**Crystals that contain lutetium, mean nearest-neighbour distance and Fermi velocity**

We calculated mean nearest-neighbour distance and Fermi velocity for 6 crystals that contain lutetium with r2SCAN+D3(BJ), running VASP. The values follow.

| crystal | mean nearest-neighbour distance (Å) | mean Fermi velocity (×10⁵ m/s) |
|---|---|---|
| LuS (NiAs type) | 2.69 | 5.11 |
| LuIn3 (Cu3Au type) | 3.21 | 7.45 |
| LuS (zinc blende) | 2.55 | 6.53 |
| LuS (rock salt) | 2.66 | 9.76 |
| LuH2 (fluorite) | 2.16 | 7.70 |
| LuS (wurtzite) | 2.56 | 1.90 |

Fermi velocity ranges from 1.90 ×10⁵ m/s for LuS (wurtzite) to 9.76 ×10⁵ m/s for LuS (rock salt). Across these crystals, Fermi velocity and mean nearest-neighbour distance appear unrelated.